Calculated with MEAM in LAMMPS: longitudinal speed of sound, bulk modulus and Poisson's ratio of 13 crystals that contain copper.

| crystal | structure | longitudinal speed of sound (km/s) | bulk modulus (GPa) | Poisson's ratio |
|---|---|---|---|---|
| CoCu | P4/nmm | 5.14 | 152.05 | 0.3251 |
| Cu5Pt | Cmmm | 4.35 | 152.82 | 0.3592 |
| NiCu3 | Cu3Au type | 5.13 | 153.78 | 0.3248 |
| Cu5Pt | C2/m | 4.40 | 154.86 | 0.3563 |
| Cu5Pt | P2/m | 4.40 | 155.43 | 0.3588 |
| Ni3Cu4 | C2/m | 5.31 | 161.78 | 0.3164 |
| Ni3Cu | Cu3Au type | 5.65 | 176.54 | 0.2991 |
| Co7Cu | C2/m | 5.76 | 184.29 | 0.3094 |
| CuPd3 | Cu3Au type | 4.68 | 185.00 | 0.3751 |
| Co2Cu | CdI2 type | 5.70 | 193.21 | 0.3379 |
| Co2Cu | P-3m1 | 5.70 | 193.22 | 0.3379 |
| CoCu | Fd-3m | 5.72 | 195.93 | 0.3450 |
| CoCu | WC type | 5.67 | 197.01 | 0.3543 |

197.01 GPa for CoCu (WC type) is the highest bulk modulus listed. The lowest is 152.05 GPa, for CoCu (P4/nmm). The table shows a tendency: a higher longitudinal speed of sound goes mostly with a higher bulk modulus. Co7Cu and CoCu (WC type) go against this. Co7Cu has the higher longitudinal speed of sound (5.76 km/s against 5.67 km/s), yet its bulk modulus is lower: 184.29 GPa against 197.01 GPa. Split the table into the 3 crystals that contain platinum and the rest. The mean bulk modulus is 154.37 GPa in the first group and 179.28 GPa in the second.